Listed below are the surface energy and mean nearest-neighbour distance of 8 films with (11-20) faces that contain chlorine, as calculated with SevenNet-l3i5 using SevenNet 0.13.0.

```
crystal	crystal structure	film	surface energy (J/m²)	mean nearest-neighbour distance (Å)
Mg2PCl(11-20)	P3m1	5.9 Å	0.587	2.45
La2CCl(11-20)	R-3m	7.6 Å	0.374	2.55
CaClF(11-20)	P6_3/mmc	3.9 Å	0.293	2.40
Mg2AsCl(11-20)	R3m	6.5 Å	0.292	2.55
Cd2PCl(11-20)	R3m	6.5 Å	0.236	2.48
PbClF(11-20)	P6_3/mmc	4.3 Å	0.151	2.48
Cs2PtI3Cl3(11-20)	R3m	8.0 Å	0.029	2.74
CuCl(11-20)	wurtzite	7.4 Å	0.000	2.25
```

Of the crystals listed, Cs2PtI3Cl3(11-20) has the largest mean nearest-neighbour distance (2.74 Å) and CuCl(11-20) the smallest mean nearest-neighbour distance (2.25 Å). Within this set, the surface energies and mean nearest-neighbour distances show no evident correlation.